Shear modulus, density and electron–phonon coupling constant for crystals that contain tungsten: calculated values

The table below lists shear modulus, density and electron–phonon coupling constant for 11 crystals that contain tungsten, all calculated with PBEsol in the unnamed code.

| crystal | structure | shear modulus (GPa) | density (g/cm³) | electron–phonon coupling λ |
|---|---|---|---|---|
| TaWMo2N4 | Pmm2 | 202.7 | 12.560 | 0.92 |
| PtIrW2 | Pmm2 | 196.9 | 21.095 | 0.28 |
| W2C | P-31m | 183.5 | 17.044 | 0.91 |
| CuIr2W | P4/mmm | 140.4 | 18.983 | 0.54 |
| TaWMo2P4 | Pmm2 | 140.1 | 9.752 | 0.30 |
| HfTiWSi6 | P2 | 137.4 | 7.511 | 0.22 |
| TiAlWC | P6_3mc | 134.3 | 8.546 | 0.32 |
| TaW2Mo | P4mm | 128.3 | 16.725 | 0.20 |
| Ti2WSi2 | P4/mbm | 126.2 | 7.731 | 0.25 |
| Ta3W5 | Im-3m | 110.0 | 18.653 | 0.19 |
| NiW3 | Cu3Au type | 91.5 | 17.608 | 0.60 |

There is no obvious pattern linking the density to the shear modulus in these results. Averaged over the 3 crystals that contain titanium, the density is 7.929 g/cm³, compared with 16.553 g/cm³ for the rest. Looking at the density, PtIrW2 sits at the top with 21.095 g/cm³, while HfTiWSi6 is at the bottom with 7.511 g/cm³. The density hardly separates W2C (17.044 g/cm³) from TaW2Mo (16.725 g/cm³), while the shear modulus does: 183.5 GPa for W2C, 128.3 GPa for TaW2Mo. Not every crystal in this list is known to be makeable, and some exist only on paper. Calculations of this kind cannot settle that.